Each row is one of 11 crystals that contain strontium. The columns give volume per atom, elastic constant C44, elastic constant C11 and minimum optical phonon frequency. Every value was calculated with MACE-MPA-0, using MACE.

| crystal | volume per atom (Å³) | C44 (GPa) | C11 (GPa) | min. optical phonon at Γ (cm⁻¹) |
|---|---|---|---|---|
| BaSrH4 (P4/mmm) | 18.8 | 24.0 | 61.8 | 97 |
| SrMgCuP2 (P3m1) | 21.4 | 36.5 | 90.2 | 89 |
| Ba2SrRu3O9 (P4/mmm) | 13.1 | 69.6 | 223.5 | 68 |
| K2SrC2O6 (R-3m) | 15.7 | 13.3 | 100.2 | 64 |
| SrSi2Pb2 (P-3m1) | 28.7 | 24.4 | 57.1 | 57 |
| SrLiSn (P6_3/mmc) | 29.0 | 15.4 | 59.7 | 34 |
| NaSr2BrO6 (Fm-3m) | 12.8 | 42.8 | 179.4 | −86 |
| Sr2TaInO6 (P4/mmm) | 14.2 | 54.0 | 296.3 | −115 |
| SrTiO3 (cubic perovskite) | 12.3 | 110.5 | 313.9 | −123 |
| BaSrHfPbO6 (P4_2/mmc) | 15.3 | 66.4 | 233.2 | −159 |
| Sr4TaNbAl2O12 (I4/mmm) | 12.5 | 99.2 | 311.1 | −164 |

At the top of the elastic constant C11 range is SrTiO3, with 313.9 GPa. At the bottom is SrSi2Pb2, with 57.1 GPa. The trend is negative. A higher elastic constant C11 usually comes with a smaller volume per atom. Compare Sr2TaInO6 with NaSr2BrO6. The elastic constant C11 of Sr2TaInO6 is higher, at 296.3 GPa against 179.4 GPa. The volume per atom of Sr2TaInO6 is larger, at 14.2 Å³ against 12.8 Å³. This breaks the trend. Read negative phonon frequencies in the table as imaginary frequencies. Their presence means that the structure is not stable in this form.